## Films that contain phosphorus: mean nearest-neighbour distance and surface energy

Below are 15 films that contain phosphorus. We calculated their mean nearest-neighbour distance and surface energy with PET-MAD-S 1.6, using UPET 0.3.1.

<table>
<tr><th>crystal</th><th>crystal structure</th><th>film</th><th>mean nearest-neighbour distance (Å)</th><th>surface energy (J/m²)</th></tr>
<tr><td>CdSnAsP(11-20)</td><td>R3m</td><td>8.5 Å</td><td>2.51</td><td>0.59</td></tr>
<tr><td>Ga3AsP2(11-20)</td><td>P3m1</td><td>3.9 Å</td><td>2.32</td><td>0.64</td></tr>
<tr><td>BaCaGa4P4(11-20)</td><td>P-3m1</td><td>3.9 Å</td><td>2.42</td><td>0.61</td></tr>
<tr><td>NaSnP(11-20)</td><td>P6_3mc</td><td>5.8 Å</td><td>2.64</td><td>0.65</td></tr>
<tr><td>Al4P2S3(11-20)</td><td>P-6m2</td><td>7.5 Å</td><td>2.26</td><td>0.96</td></tr>
<tr><td>Al4SbAsP2(11-20)</td><td>R3m</td><td>10.1 Å</td><td>2.41</td><td>0.74</td></tr>
<tr><td>Ga2PN(11-20)</td><td>R3m</td><td>7.0 Å</td><td>2.01</td><td>0.58</td></tr>
<tr><td>AlIn3P4(11-20)</td><td>P3m1</td><td>8.1 Å</td><td>2.45</td><td>0.66</td></tr>
<tr><td>AlGaAsP(010)</td><td>Pmc2_1</td><td>6.8 Å</td><td>2.37</td><td>0.63</td></tr>
<tr><td>GaBP2(11-20)</td><td>P3m1</td><td>7.1 Å</td><td>2.03</td><td>0.69</td></tr>
<tr><td>TiP(11-20)</td><td>P6_3/mmc</td><td>3.5 Å</td><td>2.39</td><td>1.35</td></tr>
<tr><td>GeP3(10-11)</td><td>R-3m</td><td>15.4 Å</td><td>2.27</td><td>0.48</td></tr>
<tr><td>MoP(10-10)</td><td>NiAs type</td><td>11.0 Å</td><td>2.40</td><td>1.64</td></tr>
<tr><td>Al2InP3(100)</td><td>Imm2</td><td>7.9 Å</td><td>2.37</td><td>0.88</td></tr>
<tr><td>Al4PN3(11-20)</td><td>P3m1</td><td>4.9 Å</td><td>1.89</td><td>1.43</td></tr>
</table>

Mean nearest-neighbour distance and surface energy seem unrelated in this set of crystals. Neither follows the other in a clear way. Compare Al4P2S3(11-20) and GeP3(10-11). The mean nearest-neighbour distance is nearly equal (2.26 Å and 2.27 Å). The surface energy, however, is 0.96 J/m² and 0.48 J/m². MoP(10-10) has the highest surface energy in the table, with 1.64 J/m². GeP3(10-11) has the lowest surface energy, with 0.48 J/m².